**Calculated mean nearest-neighbour distance and shear modulus for crystals that contain tin**

Below are the calculated mean nearest-neighbour distance and shear modulus of 11 crystals that contain tin. The calculations used PET-OMat-S as implemented in UPET.

<table>
<tr><th>crystal</th><th>structure</th><th>mean nearest-neighbour distance (Å)</th><th>shear modulus (GPa)</th></tr>
<tr><td>Ge2SnN4</td><td>Pm</td><td>1.88</td><td>56</td></tr>
<tr><td>Ta2NiSnO8</td><td>C2/m</td><td>1.89</td><td>43</td></tr>
<tr><td>Cu2WSnO6</td><td>R-3</td><td>1.99</td><td>79</td></tr>
<tr><td>Si5GeSnC3</td><td>Cm</td><td>2.01</td><td>62</td></tr>
<tr><td>Si6Ge3Sn2C</td><td>P1</td><td>2.24</td><td>43</td></tr>
<tr><td>Y2Re4GeSnC2</td><td>Amm2</td><td>2.24</td><td>53</td></tr>
<tr><td>Si20Ge2SnPb</td><td>P1</td><td>2.39</td><td>50</td></tr>
<tr><td>Si8GeSn3</td><td>P1</td><td>2.42</td><td>43</td></tr>
<tr><td>ZnCu2SnTe3S</td><td>P1</td><td>2.45</td><td>22</td></tr>
<tr><td>Si3Sn4Pb</td><td>Cm</td><td>2.67</td><td>27</td></tr>
<tr><td>Co2SnPb3</td><td>Fmm2</td><td>2.83</td><td>29</td></tr>
</table>

As a rule, though not without exceptions, the mean nearest-neighbour distance is smaller for crystals whose shear modulus is higher. A departure from this pattern is seen for Y2Re4GeSnC2 and Ta2NiSnO8. Their shear moduli are 53 GPa and 43 GPa, so Y2Re4GeSnC2 has the higher shear modulus, but the mean nearest-neighbour distances are 2.24 Å and 1.89 Å, so the mean nearest-neighbour distance of Y2Re4GeSnC2 is larger. Averaged over the 3 crystals that contain lead, the shear modulus is 35 GPa, while the remaining crystals average 50 GPa. The shear modulus ranges from 22 GPa for ZnCu2SnTe3S to 79 GPa for Cu2WSnO6.